# Computed mean nearest-neighbour distance and elastic constant C12 of crystals that contain antimony

Covered here: 14 crystals that contain antimony, each with its mean nearest-neighbour distance and elastic constant C12 as calculated by PET-OMat-S in UPET.

| crystal | mean nearest-neighbour distance (Å) | C12 (GPa) |
|---|---|---|
| Ca2AgAuSb4 (P-4m2) | 3.050 | 29.82 |
| La2NiCuSb4 (P-4m2) | 2.917 | 41.12 |
| CoAg2Sb (Heusler) | 2.877 | 91.11 |
| InAu4Sn2Sb (I4/mmm) | 2.873 | 34.58 |
| Pt7Sb (Fm-3m) | 2.842 | 190.38 |
| Ca3Au3Sb2P (P-6) | 2.828 | 47.99 |
| Co3Pd3Sb2 (P4mm) | 2.646 | 108.94 |
| ZnFe2HgSb4 (P-3m1) | 2.635 | 54.38 |
| Ba2TaSbS6 (R-3) | 2.618 | 65.39 |
| CuIrSbAs (P3m1) | 2.596 | 86.59 |
| Ni3Sb (R-3m) | 2.475 | 99.55 |
| AlGa5Sb3P3 (R3) | 2.471 | 38.65 |
| Al2In4Sb3N3 (P3m1) | 2.339 | 39.08 |
| AuSbO2 (R-3m) | 2.115 | 65.12 |

At 190.38 GPa, the elastic constant C12 of Pt7Sb is the highest listed. Ca2AgAuSb4 sits at the other end with 29.82 GPa. Here, mean nearest-neighbour distance and elastic constant C12 show no consistent connection. Close in mean nearest-neighbour distance, at 2.873 Å and 2.842 Å, the crystals InAu4Sn2Sb and Pt7Sb still differ markedly in elastic constant C12, with 34.58 GPa and 190.38 GPa.